This table holds the Debye temperature and elastic constant C33 of 9 crystals of space group I-4, calculated with PBEsol in the unnamed code.

| crystal | elastic Debye temperature (K) | C33 (GPa) |
|---|---|---|
| Al4GaSb5 | 275.6 | 80.78 |
| InCu2BSe4 | 284.2 | 108.37 |
| ZnCu2SiSe4 | 291.1 | 98.96 |
| Zn2SiSnP4 | 408.3 | 123.05 |
| Ga5AsP4 | 409.6 | 129.43 |
| Al4GaP5 | 504.8 | 129.16 |
| GaInAg2Se4 | 191.1 | 67.83 |
| BeCd4Se5 | 215.1 | 74.41 |
| LiIn2AgS4 | 228.5 | 63.00 |

Of all entries, Al4GaP5 comes out with the highest Debye temperature (504.8 K). The lowest Debye temperature is that of GaInAg2Se4, at 191.1 K. Sorting by Debye temperature roughly sorts by elastic constant C33 too, since higher Debye temperatures tend to come with higher elastic constants C33. I note ZnCu2SiSe4 against InCu2BSe4 as an exception: the Debye temperature is 291.1 K vs. 284.2 K, so the Debye temperature of ZnCu2SiSe4 is higher, while its elastic constant C33, 98.96 GPa, is lower than the 108.37 GPa I get for InCu2BSe4. Mean Debye temperature: 440.9 K for the 3 crystals that contain phosphorus, 247.6 K for the others.